**Product of resistivity and mean free path, mean nearest-neighbour distance and density for crystals that contain platinum**

Calculated values of product of resistivity and mean free path, mean nearest-neighbour distance and density are reported here for 8 crystals that contain platinum. They were obtained with VASP at the PBEsol level.

```json
[
  {"crystal": "LiCd2Pt (Heusler)", "resistivity × mean free path (×10⁻¹⁶ Ω m²)": 9.46, "mean nearest-neighbour distance (Å)": 2.7936, "density (g/cm³)": 10.559},
  {"crystal": "PtMo3 (Cu3Au type)", "resistivity × mean free path (×10⁻¹⁶ Ω m²)": 5.52, "mean nearest-neighbour distance (Å)": 2.7755, "density (g/cm³)": 13.261},
  {"crystal": "PdPt2 (I4/mmm)", "resistivity × mean free path (×10⁻¹⁶ Ω m²)": 4.04, "mean nearest-neighbour distance (Å)": 2.7493, "density (g/cm³)": 18.543},
  {"crystal": "AgPt2 (I4/mmm)", "resistivity × mean free path (×10⁻¹⁶ Ω m²)": 6.45, "mean nearest-neighbour distance (Å)": 2.7484, "density (g/cm³)": 17.808},
  {"crystal": "Pt3Ir (P-6m2)", "resistivity × mean free path (×10⁻¹⁶ Ω m²)": 4.86, "mean nearest-neighbour distance (Å)": 2.7340, "density (g/cm³)": 21.700},
  {"crystal": "In3Pt2 (P-3m1)", "resistivity × mean free path (×10⁻¹⁶ Ω m²)": 18.37, "mean nearest-neighbour distance (Å)": 2.7261, "density (g/cm³)": 12.305},
  {"crystal": "PtGe (NiAs type)", "resistivity × mean free path (×10⁻¹⁶ Ω m²)": 8.35, "mean nearest-neighbour distance (Å)": 2.5807, "density (g/cm³)": 13.127},
  {"crystal": "PtSi2 (Pnnm)", "resistivity × mean free path (×10⁻¹⁶ Ω m²)": 17.00, "mean nearest-neighbour distance (Å)": 2.3868, "density (g/cm³)": 8.826}
]
```

In3Pt2 shows the largest product of resistivity and mean free path of all entries, 18.37 ×10⁻¹⁶ Ω m². At the other end of the range lies PdPt2, with 4.04 ×10⁻¹⁶ Ω m². As a rule, though not in every case, the product of resistivity and mean free path is smaller for crystals whose density is higher. AgPt2 and PtMo3 provide a counterexample. The density of AgPt2 is higher (17.808 g/cm³ against 13.261 g/cm³), but the product of resistivity and mean free path of AgPt2 is larger (6.45 ×10⁻¹⁶ Ω m² against 5.52 ×10⁻¹⁶ Ω m²).